## Data for crystals that contain carbon: formation energy and density of states near the Fermi level

The table below lists the formation energy and density of states near the Fermi level of 9 crystals that contain carbon, as I calculated them with PBEsol in Quantum ESPRESSO 7.5. Unlike the other columns, the mean atomic mass comes from the formula, not from the calculations.

```
crystal     structure  formation energy (eV/atom)  mean atomic mass (u)  DOS within 0.2 eV of the Fermi level (states/eV per atom)
Pb9C              I-4                        0.43                187.68                                                       0.57
Ge3Sn2Pb2C        R3m                        0.53                110.22                                                       0.19
Ta4VC5           R-3m                       -0.64                 83.48                                                       0.38
Ta3Nb2C5         R-3m                       -0.67                 78.87                                                       0.33
HfNb2CN2        P-3m1                       -1.29                 67.39                                                       0.38
Ge3C              R3m                        0.56                 57.48                                                       0.16
Zr5P3C2          R-3m                       -1.19                 57.31                                                       0.27
Zr2NbC2N        P-3m1                       -1.22                 52.23                                                       0.27
ZrVC2            R-3m                       -0.64                 41.55                                                       0.43
```

The density of states near the Fermi level ranges from 0.16 states/eV per atom for Ge3C to 0.57 states/eV per atom for Pb9C. There is no clear tendency linking the formation energy with the density of states near the Fermi level among these crystals.